For 10 crystals that contain manganese, we calculated the net spin moments per atom using r2SCAN as implemented in VASP 6.6.1, and the results are collected here. All structures had been relaxed with PBE+U before these calculations. The mean atomic mass comes from the formula alone and needs no calculation.

| crystal | mean atomic mass (u) | net moment per atom (μB) |
|---|---|---|
| Li2MnGaF7 (Imma) | 25 | 0.00 |
| Mn2BiSbO6 (Cmcm) | 54 | 0.00 |
| Cs3MnCu2F9 (P4/mmm) | 50 | 0.20 |
| CsMn3As5O19 (Cm) | 35 | 0.32 |
| SrMnB3O7 (Cmme) | 24 | 0.33 |
| RbMnGaO4 (Imm2) | 39 | 0.43 |
| Na8Mn2Cu3O10 (Cm) | 28 | 0.48 |
| MnInAgF6 (P321) | 44 | 0.56 |
| Rb2Mn3O7 (P-42_1m) | 37 | 0.75 |
| Mn2BO4 (P2_1/c) | 26 | 1.29 |

Across these crystals, the mean atomic mass gives little guide to the net spin moment per atom.